Calculated values of lattice parameter a, effective electron mass and minimum direct gap for 8 crystals of space group Cm are given below. All runs used PW91 in SIESTA.

| crystal | a (Å) | electron mass (mₑ) | minimum direct gap (eV) |
|---|---|---|---|
| Cd4Te3Se | 17.032 | 0.1 | 0.45 |
| Ga2InN3 | 14.579 | 0.1 | 0.51 |
| Zn3CdO4 | 12.326 | 0.1 | 0.45 |
| MgZn3Cd2O6 | 12.440 | 0.1 | 0.68 |
| ScGa3O6 | 12.718 | 0.3 | 2.37 |
| Rb2K2Se3S3 | 11.012 | 0.5 | 0.88 |
| AlBN2 | 11.387 | 0.8 | 2.77 |
| LuScTa2O8 | 13.223 | 1.0 | 4.05 |

Averaged over the 3 crystals that contain cadmium, the minimum direct gap was 0.53 eV, against 2.12 eV for the rest. A larger effective electron mass tended to go with a larger minimum direct gap in this table. One case ran the other way: Rb2K2Se3S3, with the larger effective electron mass (0.5 mₑ against 0.3 mₑ for ScGa3O6), had a minimum direct gap of 0.88 eV, smaller than the 2.37 eV of ScGa3O6.